Table of work function and surface energy for films with (111) faces

Below are work function and surface energy for 15 films with (111) faces. All numbers come from PBEsol calculations run in GPAW 26.7.0.

\begin{tabular}{lrrrr}
\hline
crystal & crystal structure & film & work function (eV) & surface energy (J/m²) \\
\hline
Mg3Sn(111) & Cu3Au type & 12.8 Å & 3.65 & 0.608 \\
Mg3Bi(111) & Cu3Au type & 15.8 Å & 3.69 & 0.534 \\
ScIn3(111) & Cu3Au type & 5.1 Å & 3.85 & 0.851 \\
LaSn3(111) & Cu3Au type & 8.2 Å & 3.85 & 0.630 \\
LuIn3(111) & Cu3Au type & 10.4 Å & 4.11 & 0.831 \\
Fe(111) & bcc & 5.6 Å & 4.12 & 3.267 \\
Cd3Au(111) & Cu3Au type & 4.9 Å & 4.21 & 0.602 \\
Al3Co(111) & Cu3Au type & 8.7 Å & 4.34 & 0.996 \\
Te(111) & Pm-3m & 7.3 Å & 4.60 & 0.648 \\
Mn3Ge(111) & Cu3Au type & 6.2 Å & 4.76 & 2.133 \\
Ni3Ge(111) & Cu3Au type & 6.1 Å & 4.95 & 1.907 \\
CoCu2(111) & fluorite & 9.4 Å & 4.96 & 1.214 \\
NiCu2(111) & fluorite & 9.3 Å & 5.21 & 1.293 \\
Rh(111) & fcc & 4.4 Å & 5.28 & 2.357 \\
Au3Pt(111) & Cu3Au type & 7.0 Å & 5.56 & 1.163 \\
\hline
\end{tabular}

A higher surface energy tends to come with a larger work function in this set. Fe(111) and Au3Pt(111) go against this: Fe(111) has the higher surface energy (3.267 J/m² against 1.163 J/m²), yet its work function is smaller, 4.12 eV against 5.56 eV. ScIn3(111) is a further exception: its surface energy of 0.851 J/m² is higher than the 0.602 J/m² of Cd3Au(111), yet its work function, 3.85 eV, is smaller than that of Cd3Au(111) (4.21 eV). Between Mg3Bi(111) (0.534 J/m²) and Fe(111) (3.267 J/m²) lies the whole spread of surface energy in this table.